Calculated with PET-OMat-S in UPET, the density, mean nearest-neighbour distance and formation energy of 8 crystals of space group C2/m are collected in the table below.

```
crystal     density (g/cm³)  mean nearest-neighbour distance (Å)  formation energy (eV/atom)
Mg2CdC3N6              3.24                                1.496                       −0.47
RbKLa2Te4              4.64                                3.350                       −1.50
Sc4InN5                5.12                                2.236                       −1.51
Zr2ZnAl2Ni             5.88                                2.582                       −0.44
Fe4Ni3                 8.21                                2.434                        0.09
Au2As2P                8.63                                2.389                       −0.01
NiCu7                  8.99                                2.533                        0.00
CoNiCu                 9.00                                2.436                        0.05
```

The highest formation energy in the table belongs to Fe4Ni3, at 0.09 eV/atom, and the lowest to Sc4InN5, at −1.51 eV/atom. Where the formation energy is higher, the density is usually higher too.

The tendency fails for Mg2CdC3N6 and Sc4InN5. Although Mg2CdC3N6 has the higher formation energy, −0.47 eV/atom against −1.51 eV/atom, its density of 3.24 g/cm³ is lower than the 5.12 g/cm³ of Sc4InN5. Fe4Ni3 and NiCu7 form a further exception. The formation energy of Fe4Ni3, 0.09 eV/atom, is higher than the 0.00 eV/atom of NiCu7, but its density, 8.21 g/cm³, is lower than the 8.99 g/cm³ of NiCu7.